### Crystals with the cubic Laves structure, calculated density, formation energy and volume per atom

All values in this table were calculated with PBEsol, using Quantum ESPRESSO. It covers the density, formation energy and volume per atom of 12 crystals with the cubic Laves structure.

```json
[
  {"crystal": "CaLi2", "density (g/cm³)": 1.10, "formation energy (eV/atom)": -0.02, "volume per atom (Å³)": 27.205},
  {"crystal": "Li2La", "density (g/cm³)": 3.33, "formation energy (eV/atom)": 0.12, "volume per atom (Å³)": 25.401},
  {"crystal": "Li2Y", "density (g/cm³)": 2.47, "formation energy (eV/atom)": 0.12, "volume per atom (Å³)": 23.049},
  {"crystal": "LaAl2", "density (g/cm³)": 4.90, "formation energy (eV/atom)": -0.51, "volume per atom (Å³)": 21.800},
  {"crystal": "YAl2", "density (g/cm³)": 4.00, "formation energy (eV/atom)": -0.55, "volume per atom (Å³)": 19.770},
  {"crystal": "ScAl2", "density (g/cm³)": 3.09, "formation energy (eV/atom)": -0.50, "volume per atom (Å³)": 17.704},
  {"crystal": "ScPt2", "density (g/cm³)": 14.16, "formation energy (eV/atom)": -0.95, "volume per atom (Å³)": 17.014},
  {"crystal": "HfIr2", "density (g/cm³)": 19.06, "formation energy (eV/atom)": -0.65, "volume per atom (Å³)": 16.344},
  {"crystal": "HfFe2", "density (g/cm³)": 11.79, "formation energy (eV/atom)": -0.37, "volume per atom (Å³)": 13.627},
  {"crystal": "HfCo2", "density (g/cm³)": 12.67, "formation energy (eV/atom)": -0.38, "volume per atom (Å³)": 12.949},
  {"crystal": "TaFe2", "density (g/cm³)": 12.87, "formation energy (eV/atom)": -0.24, "volume per atom (Å³)": 12.585},
  {"crystal": "TaCo2", "density (g/cm³)": 13.58, "formation energy (eV/atom)": -0.23, "volume per atom (Å³)": 12.178}
]
```

Crystals with a larger volume per atom generally had a lower density. ScPt2 and HfCo2 went against this trend. ScPt2 had the larger volume per atom of the two (17.014 Å³ against 12.949 Å³), yet its density was higher: 14.16 g/cm³ against 12.67 g/cm³. ScPt2 was the denser of the two even though its volume per atom was larger. Its atoms were heavier on average, 145.04 u against 98.79 u for HfCo2, and since density is mean atomic mass over volume per atom, this accounted for the difference. The tendency also failed for HfIr2 compared with TaFe2. The volume per atom was larger for HfIr2, at 16.344 Å³ against 12.585 Å³ for TaFe2, and yet the density of HfIr2, at 19.06 g/cm³, was higher than the 12.87 g/cm³ of TaFe2. Mean atomic masses were 187.64 u for HfIr2 and 97.55 u for TaFe2. Because density is mean atomic mass divided by volume per atom, these heavier atoms made HfIr2 the denser crystal despite its larger volume per atom.